### Mean nearest-neighbour distance, formation energy and minimum direct gap of crystals of space group P3m1, calculated

We calculated mean nearest-neighbour distance, formation energy and minimum direct gap for 13 crystals of space group P3m1. The runs used LDA in SIESTA 5.4.2. Results are in the table.

| crystal | mean nearest-neighbour distance (Å) | formation energy (eV/atom) | minimum direct gap (eV) |
|---|---|---|---|
| YAl5N6 | 1.908 | -1.806 | 2.5 |
| YScInN3 | 2.290 | -1.656 | 2.0 |
| MgCdSeS | 2.489 | -0.994 | 1.7 |
| W3MoSeS7 | 2.403 | -1.074 | 1.6 |
| AlB2Sb2As | 2.230 | 0.135 | 1.5 |
| Al4TeSe2S | 2.468 | -0.655 | 1.3 |
| W2TeSe3 | 2.567 | -0.406 | 1.2 |
| Mo2Te3Se | 2.657 | -0.353 | 0.9 |
| W3MoTe3Se5 | 2.600 | -0.350 | 0.7 |
| Zn3Pb3Te5Se | 2.760 | -0.178 | 0.6 |
| Cd4Pb2Te3Se3 | 2.714 | -0.247 | 0.5 |
| TiSnS4 | 2.488 | -1.031 | 0.4 |
| Ga3InTe4 | 2.601 | -0.283 | 0.2 |

Sorting by mean nearest-neighbour distance roughly reverses the order by minimum direct gap. A larger mean nearest-neighbour distance mostly means a smaller minimum direct gap. Mo2Te3Se and TiSnS4 do not fit. With 2.657 Å against 2.488 Å, Mo2Te3Se has the larger mean nearest-neighbour distance. Its minimum direct gap, 0.9 eV, is nonetheless larger than that of TiSnS4, 0.4 eV. The minimum direct gap ranges from 0.2 eV for Ga3InTe4 to 2.5 eV for YAl5N6. For crystals that contain tellurium (7 of them), the average minimum direct gap is 0.8 eV. For the others it is 1.6 eV.